Consider 8 crystals with the rock-salt structure. For each of them, density of states near the Fermi level, lattice parameter a and maximum zone-centre phonon frequency without LO shift were calculated with LDA, using SIESTA 5.4.2, and the results are collected in the table.

\begin{tabular}{lrrr}
\hline
crystal & DOS within 0.2 eV of the Fermi level (states/eV per atom) & a (Å) & max. phonon at Γ, no LO shift (cm⁻¹) \\
\hline
ScN & 0.03 & 4.43 & 322.1 \\
ZrGe & 0.24 & 5.38 & 256.0 \\
HfGe & 0.25 & 5.33 & 232.7 \\
HfN & 0.29 & 4.46 & 517.9 \\
TiGe & 0.31 & 5.09 & 306.7 \\
CdTe & 0.43 & 5.97 & 95.4 \\
MgSn & 0.59 & 5.88 & 209.8 \\
ScGe & 0.83 & 5.40 & 255.3 \\
\hline
\end{tabular}

The lattice parameter a ranges from 4.43 Å for ScN up to 5.97 Å for CdTe. Next, set lattice parameter a against maximum zone-centre phonon frequency without LO shift. On the whole, the crystals with a larger lattice parameter a are those with a lower maximum zone-centre phonon frequency without LO shift.

Against the tendency, ZrGe combines a larger lattice parameter a than HfGe (5.38 Å against 5.33 Å) with a maximum zone-centre phonon frequency without LO shift that is higher (256.0 cm⁻¹ against 232.7 cm⁻¹). For ScN the lattice parameter a is 4.43 Å, for HfN it is 4.46 Å, nearly equal. Their maximum zone-centre phonon frequency without LO shift, however, is 322.1 cm⁻¹ and 517.9 cm⁻¹ respectively.